Calculations with r2SCAN in the unnamed code supply the basal-plane phonon-limited resistivity at 300 K, formation energy and Drude plasma energy of 10 crystals that contain vanadium, which the following table sets side by side.

```
crystal           basal-plane phonon-limited resistivity at 300 K (μΩ cm)  formation energy (eV/atom)  Drude plasma energy (eV)
Ta2VMo3 (P4/mmm)                                                      5.8                     -0.1496                       7.6
NbVN2 (P3m1)                                                         90.4                     -0.9380                       3.2
Ta2VN3 (P-62m)                                                       20.1                     -1.3071                       2.9
VWN2 (P-6m2)                                                         17.9                     -0.8336                       5.4
Ti2VC3 (P-3m1)                                                       36.5                     -0.9028                       4.2
Nb2VCN2 (P-6m2)                                                      13.5                     -0.9220                       3.7
Ta3VN2 (P3m1)                                                        28.1                     -0.9131                       5.2
Ta2V (I4/mmm)                                                        23.4                      0.0264                       7.1
V2AlC (R3m)                                                          14.2                     -0.6050                       4.2
VWN (R3m)                                                            43.2                     -0.5406                       4.0
```

Where the formation energy is higher, the Drude plasma energy tends to be higher too. The trend does not hold for VWN and Ta3VN2. The formation energy of VWN (-0.5406 eV/atom) exceeds that of Ta3VN2 (-0.9131 eV/atom), while the Drude plasma energy of VWN (4.0 eV) is lower than the 5.2 eV of Ta3VN2. The mean Drude plasma energy reaches 4.1 eV in the 6 crystals that contain nitrogen and 5.8 eV in the remaining crystals.